Overview of mean nearest-neighbour distance, density and formation energy in crystals that contain tantalum

The table lists the mean nearest-neighbour distance, density and formation energy of 10 crystals that contain tantalum, calculated with PBEsol in VASP 6.6.1. No calculation is needed for the mean atomic mass, which is fixed by the formula.

\begin{tabular}{lrrrrr}
\hline
crystal & structure & mean nearest-neighbour distance (Å) & density (g/cm³) & mean atomic mass (u) & formation energy (eV/atom) \\
\hline
Sc2TaNbRu4 & P4/nmm & 2.72 & 10.3 & 96 & -0.55 \\
TaWMoN3 & P-6 & 2.06 & 12.8 & 84 & -0.58 \\
HfTaMoSi6 & P2 & 2.55 & 8.0 & 69 & -0.57 \\
TaRuW & Amm2 & 2.67 & 16.5 & 155 & -0.05 \\
TiTaSiC & R3m & 2.27 & 8.4 & 67 & -0.64 \\
Ta2NbC3 & C2/m & 2.21 & 12.4 & 82 & -0.67 \\
TaAlN & P4/nmm & 2.30 & 9.5 & 74 & -0.70 \\
TaNbAl12W2 & Pmmm & 2.69 & 6.6 & 60 & -0.24 \\
Sr2TiTaO6 & Fm-3m & 2.14 & 6.7 & 50 & -3.18 \\
Ta3NbV2N6 & P321 & 2.05 & 10.8 & 68 & -1.28 \\
\hline
\end{tabular}

In general, a higher formation energy goes with a larger mean nearest-neighbour distance in this table. The tendency does not hold for TaWMoN3 and TaAlN. Although TaWMoN3 has a higher formation energy (−0.58 eV/atom against −0.70 eV/atom), its mean nearest-neighbour distance is smaller (2.06 Å against 2.30 Å). TaWMoN3 and HfTaMoSi6 have nearly the same formation energy (−0.58 eV/atom and −0.57 eV/atom) but clearly different mean nearest-neighbour distance (2.06 Å and 2.55 Å). Across the table, Sc2TaNbRu4 is at the top end of the mean nearest-neighbour distance range with 2.72 Å, and Ta3NbV2N6 is at the bottom end with 2.05 Å.